### Maximum gap near the Fermi level and distance to the site's neighbours across point defects in crystals that contain zinc

The values in this table are maximum gap near the Fermi level and distance to the site's neighbours for 17 point defects in crystals that contain zinc, calculated in the unnamed code at the PBEsol level.

| crystal | crystal structure | defect | max. gap near the Fermi level (eV) | mean distance to neighbours (Å) |
|---|---|---|---|---|
| MgZnGeSnO6 | R3 | Al-doped, cell of 40 atoms | 2.186 | 1.88 |
| ZnS | P6_3mc | 4.17% Hg | 1.866 | 2.49 |
| ZnCdSeS | Pmm2 | Al-doped, +0.75% biaxial strain in the (100) plane, cell of 32 atoms | 0.849 | 2.37 |
| Cu2ZnSnS4 | I-4 | Bi-doped, cell of 40 atoms | 0.368 | 2.65 |
| Zn2GaCuS4 | I-42m | Al-doped, cell of 32 atoms | 1.210 | 2.29 |
| MgZn2O3 | Pmm2 | 6.25% Ag | 1.072 | 2.20 |
| ZnGaNO | Pca2_1 | Ti-doped, cell of 32 atoms | 1.544 | 1.91 |
| MgZnGe2O6 | R3 | H-doped, cell of 40 atoms | 3.114 | 2.05 |
| ZnSiN2 | Pna2_1 | Cu-doped, cell of 32 atoms | 2.650 | 2.04 |
| ScZnAlO4 | R3m | Si-doped, cell of 28 atoms | 2.957 | 1.76 |
| ZnCdHgS3 | Cm | Cl-doped, cell of 36 atoms | 0.614 | 2.76 |
| Zn3Ga2Se6 | R3 | In-doped, cell of 33 atoms | 0.978 | 2.60 |
| ZnTe | zinc blende | C-doped, cell of 32 atoms | 1.181 | 2.41 |
| Mg3ZnO4 | Cmmm | Al-doped, cell of 48 atoms | 3.124 | 1.98 |
| ZnAg2SiS4 | Pc | Ge-doped, cell of 32 atoms | 1.466 | 2.24 |
| MgZn4Te2Se3 | Cm | 6.67% As | 1.175 | 2.39 |
| Zn3Cd2Se4S | R3m | Ga-doped, cell of 40 atoms | 0.519 | 2.42 |

If you compare maximum gaps near the Fermi level and distances to the site's neighbours, the crystals with the larger maximum gaps near the Fermi level mostly have the smaller distances to the site's neighbours. ZnS with 4.17% Hg goes against this. Its maximum gap near the Fermi level is larger than that of MgZn2O3 with 6.25% Ag (1.866 eV against 1.072 eV), yet its distance to the site's neighbours is larger (2.49 Å against 2.20 Å). Another exception shows up when H-doped MgZnGe2O6 is compared with Al-doped MgZnGeSnO6. The maximum gap near the Fermi level of H-doped MgZnGe2O6 is larger, 3.114 eV against 2.186 eV, yet its distance to the site's neighbours is larger: 2.05 Å for H-doped MgZnGe2O6 and 1.88 Å for Al-doped MgZnGeSnO6. Splitting the table helps here: the 6 crystals that contain oxygen average 1.96 Å in distance to the site's neighbours, the others 2.42 Å.